# Calculated mean nearest-neighbour distance and surface energy of films that contain zirconium

Calculations with MACE-MPA-0 in MACE gave the mean nearest-neighbour distance and surface energy of 7 films that contain zirconium, which are listed in the table.

```
crystal         crystal structure    film  mean nearest-neighbour distance (Å)  surface energy (J/m²)
ZrHfTi2O8(010)               Imm2  10.1 Å                                1.930                   0.67
Zr2HfN3(001)               I4/mmm  13.8 Å                                2.227                   1.38
BaCaZr2O6(100)               Imm2  11.7 Å                                2.136                   0.95
ZrTiSi3Ge(100)                 C2   8.7 Å                                2.571                   1.53
ZrHfZn(110)                  I4mm  11.4 Å                                2.878                   1.63
ZrHfCN(100)                Pmn2_1   9.7 Å                                2.202                   2.65
ZrO2(001)                  P2_1/c   5.2 Å                                2.008                   0.92
```

The highest surface energy in the table belonged to ZrHfCN(100) (2.65 J/m²), the lowest to ZrHfTi2O8(010) (0.67 J/m²). A larger mean nearest-neighbour distance tended to go with a higher surface energy. Against this, ZrTiSi3Ge(100) had a larger mean nearest-neighbour distance than ZrHfCN(100) (2.571 Å and 2.202 Å), while its surface energy was lower (1.53 J/m² and 2.65 J/m²). The 3 crystals that contain oxygen had a mean surface energy of 0.85 J/m². The others had a mean of 1.80 J/m².